# Scandium-doped crystals: change in volume per atom and density of states near the Fermi level

The table lists the change in volume per atom and density of states near the Fermi level of 13 scandium-doped crystals. All values were calculated with PBEsol in the unnamed plane-wave code.

| crystal | crystal structure | defect | change in volume (%) | DOS within 0.4 eV of the Fermi level (states/eV per atom) |
|---|---|---|---|---|
| AlNi | CsCl type | Sc-doped, cell of 32 atoms | 3.77 | 0.503 |
| Co | fcc | Sc-doped, cell of 27 atoms | 2.41 | 1.118 |
| Ti4Si3Ge | Fmmm | Sc-doped, cell of 32 atoms | 1.07 | 0.618 |
| TiTaSi4 | F222 | Sc-doped, cell of 36 atoms | 1.01 | 0.262 |
| Ti2WMoSi4 | Pmm2 | Sc-doped, cell of 32 atoms | 0.97 | 0.472 |
| TaCo2 | cubic Laves | Sc-doped, cell of 24 atoms | 0.58 | 1.359 |
| MoN | P6_3mc | Sc-doped, cell of 32 atoms | 0.45 | 0.451 |
| Ta3Nb2VC3 | P3m1 | Sc-doped, cell of 36 atoms | 0.39 | 0.479 |
| TaCo3 | Cu3Au type | Sc-doped, cell of 32 atoms | 0.28 | 1.151 |
| Hf5GaSn3 | P6_3/mcm | Sc-doped, cell of 36 atoms | 0.18 | 0.576 |
| ZrHf2C2 | R-3m | Sc-doped, cell of 35 atoms | 0.02 | 0.489 |
| CaCuO2 | P4/mmm | Sc-doped, cell of 32 atoms | −1.19 | 0.165 |
| ZrCoF6 | Fm-3m | Sc-doped, cell of 32 atoms | −1.87 | 0.490 |

In this set, the change in volume per atom does not follow the density of states near the Fermi level in any clear way. The change in volume per atom ranges from −1.87 % for Sc-doped ZrCoF6 to 3.77 % for Sc-doped AlNi.